## The density and volume per atom of crystals that contain strontium

We calculated the density and volume per atom for 14 crystals that contain strontium with PET-OMat-S in UPET 0.3.1. The results are given in the table.

| crystal | density (g/cm³) | volume per atom (Å³) |
|---|---|---|
| Sr2CaAsBr3 (P4/mmm) | 3.70 | 34.0 |
| SrAlGa (P-6m2) | 3.76 | 27.1 |
| Sr2Zr2P3Cl3 (Amm2) | 3.66 | 25.3 |
| SrAu5 (P6/mmm) | 13.55 | 21.9 |
| SrEuSi4 (I-4m2) | 4.45 | 21.9 |
| SrLa2TiO6 (R32) | 4.77 | 17.7 |
| Sr2CrN3 (P-1) | 4.71 | 15.8 |
| Sr2MnO3 (Immm) | 5.08 | 15.1 |
| Sr2ZrSnO6 (P4/mbm) | 5.71 | 14.0 |
| BaSrVSbO6 (F-43m) | 6.08 | 13.5 |
| SrCaHfTiO6 (F-43m) | 5.77 | 13.0 |
| SrCaTiSnO6 (I-4) | 5.14 | 12.6 |
| SrRuO3 (P4/mmm) | 6.28 | 12.5 |
| Sr2TiRuO6 (P4/mmm) | 5.66 | 12.3 |

The largest volume per atom in the table belonged to Sr2CaAsBr3, at 34.0 Å³, while Sr2TiRuO6 had the smallest volume per atom, at 12.3 Å³. On the whole, the density was lower where the volume per atom was larger. This did not hold for SrAu5 and SrCaTiSnO6. Although the volume per atom was larger for SrAu5 (21.9 Å³) than for SrCaTiSnO6 (12.6 Å³), the density of SrAu5 (13.55 g/cm³) was higher than that of SrCaTiSnO6 (5.14 g/cm³). The larger volume per atom of SrAu5 would have lowered its density, yet it was denser than SrCaTiSnO6. This was because the atoms of SrAu5 were heavier on average, at 179 u against 39 u. Mean atomic mass divided by volume per atom gives the density, so the mass difference decided it. We split the table into the 8 crystals that contain oxygen and the others. The mean volume per atom was 13.8 Å³ for the first group and 24.3 Å³ for the second.